Calculated formation energy, volume per atom and density of crystals of three elements

Using VASP at the PBE level, the formation energy, volume per atom and density were worked out for 8 crystals of three elements, as the table shows.

| crystal | structure | formation energy (eV/atom) | volume per atom (Å³) | density (g/cm³) |
|---|---|---|---|---|
| TiGeO4 | P-6m2 | -2.26 | 23.53 | 2.2 |
| Ba2ZnS3 | Pnma | -1.66 | 27.48 | 4.4 |
| HfTiSe4 | P-4m2 | -0.87 | 22.77 | 6.6 |
| PbCO4 | P4/nbm | -0.77 | 11.61 | 6.8 |
| Nb4Ni3P8 | P-4m2 | -0.65 | 14.08 | 6.3 |
| Pd5SiSn | R3m | -0.37 | 16.84 | 9.6 |
| TiMnSb2 | P-3m1 | -0.24 | 21.25 | 6.8 |
| Au4SeS | Amm2 | 0.06 | 25.92 | 9.6 |

Broadly, the crystals with the higher formation energies were also those with the higher densities. A counterexample came from Nb4Ni3P8 and HfTiSe4: with -0.65 eV/atom the formation energy of Nb4Ni3P8 was higher than the -0.87 eV/atom of HfTiSe4, but its density of 6.3 g/cm³ was lower than 6.6 g/cm³. The 3 crystals that contain titanium had a mean density of 5.2 g/cm³, the rest one of 7.3 g/cm³.